Crystals of space group C2/m: band gaps

I calculated the band gaps of 10 crystals of space group C2/m with r2SCAN+D3(BJ), running VASP, and set out the values in the table below. I did not relax the structures with the method used for the properties but beforehand, with PBEsol. The column of mean atomic masses stands apart from the others: its values follow from the composition alone.

| crystal | mean atomic mass (u) | band gap (eV) |
|---|---|---|
| AgBiO2 | 87.21 | 1.467 |
| In2CuSn | 102.97 | 0.000 |
| Na6ZnGa2 | 38.09 | 0.000 |
| In2Ge2O7 | 44.26 | 2.674 |
| MgIn2 | 84.65 | 0.000 |
| Bi | 208.98 | 0.000 |
| Na3Li3Br2Cl4 | 32.62 | 5.820 |
| NaN3 | 16.25 | 4.367 |
| In | 114.82 | 0.000 |
| Mg6ZnO7 | 23.09 | 4.516 |

On the whole, crystals with a larger band gap have a lower mean atomic mass, although there are exceptions. I note an exception in AgBiO2 and Na6ZnGa2. Although AgBiO2 has a larger band gap (1.467 eV) than Na6ZnGa2 (0.000 eV), its mean atomic mass of 87.21 u is higher than the 38.09 u found for Na6ZnGa2. Among the crystals that contain sodium, of which there are 3, the band gap averages 3.396 eV, while among the rest it averages 1.237 eV.